## Notes on maximum atomic spin moment and maximum gap near the Fermi level in point defects in crystals that contain oxygen

The table lists maximum atomic spin moment and maximum gap near the Fermi level for 11 point defects in crystals that contain oxygen, all calculated with PBE in Quantum ESPRESSO 7.5.

```
crystal,crystal structure,defect,max. spin moment of an atom (μB),max. gap near the Fermi level (eV)
MgCr2O4,I4_1/amd,"Cr-on-Mg antisite, cell of 28 atoms",2.79,0.2
Ni3TeO6,R3,"Fe-doped, cell of 40 atoms",3.45,0.3
HfTiGe2O8,Cmmm,"V-doped, cell of 24 atoms",0.77,0.6
NbAlPb2O6,Pmm2,8.33% N,0.53,0.8
MgCdO2,P3m1,"Cd vacancy, cell of 35 atoms",0.32,1.0
MgZnO2,R3m,"Mg vacancy (site 2 of 2), cell of 31 atoms",0.39,1.5
KLaTi2O6,Amm2,"Ti vacancy (site 2 of 2), cell of 29 atoms",0.68,1.7
Al2GaInO6,Cm,"Al vacancy (6-fold site), cell of 29 atoms",0.54,2.4
Sc2O3,C2/m,"Sc vacancy (site 3 of 3), cell of 44 atoms",0.43,3.2
Al4GeO8,C2/m,12.5% Zn,0.19,3.4
SiO2,C2/c,"Ga-doped, cell of 36 atoms",0.15,5.2
```

On the whole, crystals with a larger maximum gap near the Fermi level have a smaller maximum atomic spin moment, though not without exception. Against the trend, the Al vacancy in Al2GaInO6 has a maximum atomic spin moment of 0.54 μB, larger than the 0.32 μB of the Cd vacancy in MgCdO2, even though its maximum gap near the Fermi level of 2.4 eV is larger than the 1.0 eV of the Cd vacancy in MgCdO2. Ga-doped SiO2 has the largest maximum gap near the Fermi level, at 5.2 eV. The Cr-on-Mg antisite in MgCr2O4 has the smallest, at 0.2 eV.